Density, band gap and volume per atom of crystals that contain tellurium

Calculations with PBEsol+D3(BJ) in Quantum ESPRESSO give the density, band gap and volume per atom of the 6 crystals that contain tellurium listed in the table below.

```json
[
  {"crystal": "Mg4Te3Se", "structure": "Pmm2", "density (g/cm³)": 3.836, "band gap (eV)": 2.0, "volume per atom (Å³)": 30.2},
  {"crystal": "Zn4TeSe2S", "structure": "P-42m", "density (g/cm³)": 5.433, "band gap (eV)": 1.1, "volume per atom (Å³)": 22.1},
  {"crystal": "Zn4Te3Se", "structure": "Pmm2", "density (g/cm³)": 5.874, "band gap (eV)": 1.1, "volume per atom (Å³)": 25.6},
  {"crystal": "Cd4Te3Se", "structure": "Pmm2", "density (g/cm³)": 5.989, "band gap (eV)": 0.5, "volume per atom (Å³)": 31.6},
  {"crystal": "ZnCdTe2", "structure": "P-4m2", "density (g/cm³)": 6.034, "band gap (eV)": 1.0, "volume per atom (Å³)": 29.8},
  {"crystal": "Sb2Te3", "structure": "R-3m", "density (g/cm³)": 6.983, "band gap (eV)": 0.0, "volume per atom (Å³)": 29.8}
]
```

A higher density mostly goes together with a smaller band gap in this table, although some crystals depart from this. ZnCdTe2 is an exception: its density is higher than that of Cd4Te3Se (6.034 g/cm³ against 5.989 g/cm³), yet its band gap is larger, 1.0 eV against 0.5 eV.